### Bulk modulus, Young's modulus and mean nearest-neighbour distance of crystals of space group P4/mmm that contain arsenic

The bulk modulus, Young's modulus and mean nearest-neighbour distance of 8 crystals of space group P4/mmm that contain arsenic were calculated with MACE-MPA-0 in MACE 0.3.16, and the results are collected in the following table.

| crystal | bulk modulus (GPa) | Young's modulus (GPa) | mean nearest-neighbour distance (Å) |
|---|---|---|---|
| ScPb2AsO6 | 136 | 169.71 | 2.10 |
| Mg4As2S | 52 | 62.25 | 2.65 |
| ZrZn4Bi2As2 | 50 | 38.37 | 2.73 |
| NaAs | 42 | 56.22 | 3.00 |
| GeAs | 71 | 105.56 | 2.71 |
| Ca2CuAsO4 | 99 | 114.23 | 2.14 |
| Mg4As2Se | 50 | 62.37 | 2.69 |
| RbMg4As2P | 24 | 36.06 | 2.78 |

- The mean nearest-neighbour distance and the bulk modulus tend to move in opposite directions: where the mean nearest-neighbour distance is larger, the bulk modulus is usually lower.
- NaAs and RbMg4As2P go against this tendency. NaAs has the larger mean nearest-neighbour distance (3.00 Å against 2.78 Å), yet its bulk modulus is higher: 42 GPa against 24 GPa.
- Of all the crystals in the table, NaAs has the largest mean nearest-neighbour distance, 3.00 Å, and ScPb2AsO6 the smallest, 2.10 Å.